## Crystals of space group Cm and their calculated minimum direct gaps

For 13 crystals of space group Cm, the table gives the minimum direct gaps as obtained from PBE calculations carried out with VASP. Before these calculations, the structures were relaxed with a different method, r2SCAN. The mean atomic mass is simply obtained from the formula, whereas the other values come from the calculations.

| crystal | minimum direct gap (eV) | mean atomic mass (u) |
|---|---|---|
| Hf2Sn2SeS7 | 0.3 | 75 |
| Tl3AsSe2S | 0.7 | 125 |
| AlGa2In3N6 | 0.7 | 50 |
| NbVO5 | 2.0 | 32 |
| Si2Ge2Sn | 0.6 | 64 |
| SiC | 0.9 | 20 |
| Ge4SnTe4Se | 0.5 | 100 |
| AlGaAsP | 1.6 | 51 |
| AlGa3As2P2 | 1.2 | 56 |
| Si5Ge3 | 0.6 | 45 |
| ScAlIn2N4 | 1.4 | 45 |
| Si3Ge11 | 0.7 | 63 |
| Sc2AlGaO6 | 2.9 | 28 |

There is a general tendency in the table for the mean atomic mass to be lower when the minimum direct gap is larger. An exception is found in AlGa3As2P2 and Si5Ge3, where the crystal with the larger minimum direct gap, AlGa3As2P2 (1.2 eV against 0.6 eV), has the higher mean atomic mass, 56 u against 45 u.

The 3 crystals that contain tin have a mean minimum direct gap of 0.5 eV, compared with 1.3 eV for the rest. Of the crystals listed, Sc2AlGaO6 has the largest minimum direct gap, 2.9 eV, and Hf2Sn2SeS7 the smallest, 0.3 eV.

Calculations of this kind cannot tell us whether all of these crystals can actually be made, and some of them exist only on paper.